The table below lists the volume per atom, lattice parameter c and Fermi velocity of 6 crystals of space group R3m. All values were calculated with PBE+D3(BJ) in Quantum ESPRESSO.

```
crystal   volume per atom (Å³)  c (Å)  mean Fermi velocity (×10⁵ m/s)
AlCuSeO                   14.7  21.55                            4.82
AlAuSeO                   16.6  27.16                            8.61
AlAgSeO                   16.7  26.73                            8.03
GaAgSeS                   21.8  23.69                            3.55
CdGeP2                    22.8  19.67                            3.53
GaAgTeSe                  24.8  25.47                            4.65
```

The Fermi velocity is highest for AlAuSeO (8.61 ×10⁵ m/s). It is lowest for CdGeP2 (3.53 ×10⁵ m/s). Where the lattice parameter c is larger, the Fermi velocity is usually higher too. One exception is GaAgSeS. Its lattice parameter c of 23.69 Å exceeds the 21.55 Å of AlCuSeO, but its Fermi velocity (3.55 ×10⁵ m/s) is lower than that of AlCuSeO (4.82 ×10⁵ m/s). Consider AlCuSeO 4.82 ×10⁵ m/s, AlAgSeO 8.03 ×10⁵ m/s, AlAuSeO 8.61 ×10⁵ m/s. These crystals differ in a single element from one group, and their Fermi velocity grows with every step down the group.